Effective electron masses calculated for crystals that contain aluminium

Using GPAW, we computed the effective electron masses of 6 crystals that contain aluminium at the GLLB-SC level. The results are listed in the table. The geometries underlying these results were relaxed with PBEsol in a preceding step. The mean atomic mass is included for reference and is fixed by the formula, independent of the calculations.

```
crystal            electron mass (mₑ)  mean atomic mass (u)
AlGa2Sb3 (I-4m2)                0.049                    89
AlInAs2 (P3m1)                  0.077                    73
Al4GaInAs6 (P3m1)               0.107                    62
InAlN2 (P3m1)                   0.188                    42
AlGa3O6 (Cm)                    0.334                    33
CaZrAl2O6 (R32)                 1.893                    28
```

Of all entries, the effective electron mass is largest for CaZrAl2O6, at 1.893 mₑ, and smallest for AlGa2Sb3, at 0.049 mₑ. Each crystal that ranks higher in effective electron mass ranks lower in mean atomic mass, so the two orderings are exact reverses of each other. For the 3 crystals that contain indium, we obtain a mean effective electron mass of 0.124 mₑ, while the rest average 0.759 mₑ.